For 9 films that contain silicon, the band gap and surface energy relative to the bulk and H2 were calculated with PBE in CP2K 2026.2, and the results are collected in the following table.

```
crystal,crystal structure,film,band gap (eV),surface energy against bulk and H2 (J/m²)
SiGe(11-20),R3m,"9.9 Å, H-capped",1.05,0.240
Si2Ge3Sn(100),I-4m2,"8.2 Å, H-capped",0.89,0.246
Si4Ge(100),C2/m,"16.9 Å, H-capped",0.95,0.211
SiGe7(110),C2/m,"13.0 Å, H-capped",0.37,0.298
SiSn(100),Pmma,"8.6 Å, H-capped",0.00,0.228
SiC(110),zinc blende,"6.2 Å, H-capped",2.72,-0.111
Si5Ge(010),Imm2,"17.4 Å, H-capped",0.87,0.094
SiGe4Sn(11-20),P3m1,"4.1 Å, H-capped",1.80,0.281
SiGeSn(110),C2/m,"7.9 Å, H-capped",1.64,0.420
```

Among the crystals listed, SiGeSn(110) has the highest surface energy relative to the bulk and H2, at 0.420 J/m², whereas the lowest surface energy relative to the bulk and H2, −0.111 J/m², belongs to SiC(110). When the entries are compared, no systematic connection is found between the surface energy relative to the bulk and H2 and the band gap. Averaged over the 4 crystals that contain tin, the surface energy relative to the bulk and H2 amounts to 0.294 J/m². For the rest of the table the corresponding mean is 0.146 J/m².